### Results for crystals of space group P4/mmm: density of states near the Fermi level, volume per atom and formation energy

Here I collect 13 crystals of space group P4/mmm together with their density of states near the Fermi level, volume per atom and formation energy. All values come from my own rev-vdW-DF2 calculations in VASP 6.6.1.

| crystal | DOS within 0.2 eV of the Fermi level (states/eV per atom) | volume per atom (Å³) | formation energy (eV/atom) |
|---|---|---|---|
| Al4Ni3Ag | 0.333 | 12.945 | -0.4860 |
| LuAl2InO6 | 0.107 | 9.970 | -2.7088 |
| Al4Ni3Ru | 0.374 | 12.312 | -0.6876 |
| La2AlCoO6 | 0.309 | 10.905 | -3.0329 |
| InCu2Au | 0.271 | 15.544 | -0.0413 |
| TaNbSi4 | 0.284 | 14.734 | -0.4118 |
| InAuPd2 | 0.179 | 16.707 | -0.4275 |
| ZnCu2WO4 | 0.513 | 10.367 | -0.6909 |
| CdCoO2 | 0.826 | 11.398 | -0.9013 |
| Cd4Se3S | 0.263 | 22.505 | -0.5136 |
| GaAgO2 | 0.480 | 12.902 | -0.8204 |
| Al4Ni3Rh | 0.511 | 12.330 | -0.7521 |
| ZnCdO2 | 0.082 | 12.277 | -1.0772 |

At one end of the range in formation energy stands InCu2Au with -0.0413 eV/atom, at the other La2AlCoO6 with -3.0329 eV/atom. If I compare two crystals from the table, the one with the higher formation energy more often than not has the larger volume per atom. Not every pair fits. For TaNbSi4 and Cd4Se3S the formation energy is -0.4118 eV/atom and -0.5136 eV/atom, the volume per atom 14.734 Å³ and 22.505 Å³, so TaNbSi4 has the smaller volume per atom in spite of its higher formation energy. Splitting the table into the 6 crystals that contain oxygen and the rest, I find mean values of formation energy of -1.5386 eV/atom and -0.4743 eV/atom.

Calculations of this kind leave open whether each of these crystals can be made. A few exist only on paper.